VASP calculations with rev-vdW-DF2 give the formation energy, density and lattice parameter a listed here for 9 crystals of space group P3m1 that contain sulfur. The mean atomic mass follows directly from the composition and was not calculated.

| crystal | mean atomic mass (u) | formation energy (eV/atom) | density (g/cm³) | a (Å) |
|---|---|---|---|---|
| NbW2MoS8 | 68 | -1.036 | 6.174 | 3.2058 |
| ReWTe3S | 131 | -0.039 | 9.262 | 3.4841 |
| V4Te6SeS | 90 | -0.425 | 6.351 | 3.4933 |
| Ti2Te3S | 85 | -0.784 | 5.607 | 3.6156 |
| NbSn4Se2S8 | 65 | -0.570 | 4.759 | 3.6572 |
| TiSn4Se2S8 | 62 | -0.636 | 4.531 | 3.6705 |
| ScGaGe2S5 | 47 | -0.885 | 3.894 | 3.7108 |
| InGe2BiS5 | 70 | -0.462 | 5.210 | 3.8860 |
| GeBi2Sb2S7 | 80 | -0.397 | 5.461 | 3.9484 |

- Crystals with a larger lattice parameter a mostly have a lower density.
- The trend fails for GeBi2Sb2S7 against TiSn4Se2S8. Lattice parameter a: 3.9484 Å and 3.6705 Å. Density: 5.461 g/cm³ and 4.531 g/cm³. So GeBi2Sb2S7 has the larger lattice parameter a, yet its density is higher.
- The lattice parameter a is largest for GeBi2Sb2S7, at 3.9484 Å, and smallest for NbW2MoS8, at 3.2058 Å.